**Young's modulus and minimum optical phonon frequency in crystals of space group R3m**

Calculations with MACE-MPA-0 in MACE 0.3.16 provide the Young's modulus and minimum optical phonon frequency of the 7 crystals of space group R3m compiled below.

```
crystal,Young's modulus (GPa),min. optical phonon at Γ (cm⁻¹)
ZrCoSi2Ge2,146,109.7
CaZnPt3O8,88,97.3
Mn3Ni2Pd2,191,54.7
Mg5Te4Se,35,25.1
AlB3P2N2,192,133.2
Co2NiRuSi8,113,67.6
MgCd4S5,41,28.1
```

Crystals with a higher minimum optical phonon frequency tend to have a higher Young's modulus. Comparing CaZnPt3O8 with Mn3Ni2Pd2 gives a counterexample. The minimum optical phonon frequency of CaZnPt3O8 (97.3 cm⁻¹) exceeds that of Mn3Ni2Pd2 (54.7 cm⁻¹), while the Young's modulus of CaZnPt3O8 (88 GPa) is lower than that of Mn3Ni2Pd2 (191 GPa). AlB3P2N2 has the highest minimum optical phonon frequency in the table (133.2 cm⁻¹), and Mg5Te4Se the lowest minimum optical phonon frequency (25.1 cm⁻¹).